For 7 crystals of space group Pm-3n, this entry gives lattice parameter a and density as obtained from vdW-DF-cx calculations in SIESTA. Mean atomic masses in the table come directly from the formulas, not from the calculations.

| crystal | mean atomic mass (u) | a (Å) | density (g/cm³) |
|---|---|---|---|
| V3Au | 87 | 4.83 | 10.3 |
| Ti3Cu | 52 | 4.94 | 5.7 |
| Ti3Ir | 84 | 4.97 | 9.1 |
| Ti3Pd | 63 | 5.01 | 6.6 |
| Nb3Au | 119 | 5.19 | 11.3 |
| Ta3Au | 185 | 5.20 | 17.5 |
| Ta3Sb | 166 | 5.27 | 15.1 |

Crystals with a larger lattice parameter a tend to have a higher density as well. Compared with V3Au, Ti3Pd has a larger lattice parameter a, 5.01 Å against 4.83 Å. Even so, its density of 6.6 g/cm³ is lower than that of V3Au, 10.3 g/cm³. Between V3Au, at 4.83 Å, and Ta3Sb, at 5.27 Å, lie all other lattice parameters a of the table.